# Crystals of space group R3m that contain nitrogen compared by density, maximum zone-centre phonon frequency without LO shift, minimum optical phonon frequency and formation energy

This table gathers the density, maximum zone-centre phonon frequency without LO shift, minimum optical phonon frequency and formation energy of 8 crystals of space group R3m that contain nitrogen, all computed at the SevenNet-l3i5 level with SevenNet 0.13.0.

| crystal | density (g/cm³) | max. phonon at Γ, no LO shift (cm⁻¹) | min. optical phonon at Γ (cm⁻¹) | formation energy (eV/atom) |
|---|---|---|---|---|
| Zr2Hf3B4N | 9.297 | 547.4 | 80.70 | -0.714 |
| NbMoCN | 8.216 | 644.9 | -119.04 | -0.362 |
| ScBN2 | 3.439 | 1026.3 | 154.03 | -0.794 |
| Ga6InSb5N2 | 5.639 | 614.7 | -172.78 | 0.123 |
| BaSrNCl | 4.390 | 347.0 | 73.07 | -1.405 |
| VMo2Si2N5 | 6.872 | 851.8 | -121.00 | -0.472 |
| Ti2VMo2N5 | 6.994 | 607.5 | -105.11 | -0.984 |
| RuWN | 13.895 | 701.1 | -154.77 | 0.235 |

The minimum optical phonon frequency ranges from -172.78 cm⁻¹ for Ga6InSb5N2 to 154.03 cm⁻¹ for ScBN2. As a rule, though not without exceptions, the formation energy falls as the minimum optical phonon frequency rises. One departure from the rule concerns Zr2Hf3B4N and Ti2VMo2N5. Although Zr2Hf3B4N has the higher minimum optical phonon frequency (80.70 cm⁻¹, compared with -105.11 cm⁻¹), its formation energy of -0.714 eV/atom is higher than the -0.984 eV/atom of Ti2VMo2N5. ScBN2 and BaSrNCl form another exception: ScBN2 has the higher minimum optical phonon frequency (154.03 cm⁻¹ against 73.07 cm⁻¹), yet its formation energy of -0.794 eV/atom is higher than the -1.405 eV/atom of BaSrNCl. A mean minimum optical phonon frequency of -115.05 cm⁻¹ is found for the 3 entries that contain molybdenum, compared with -3.95 cm⁻¹ for the rest. In the table of phonon frequencies, a negative value stands for an imaginary frequency. Its presence means that the structure is not stable in this form.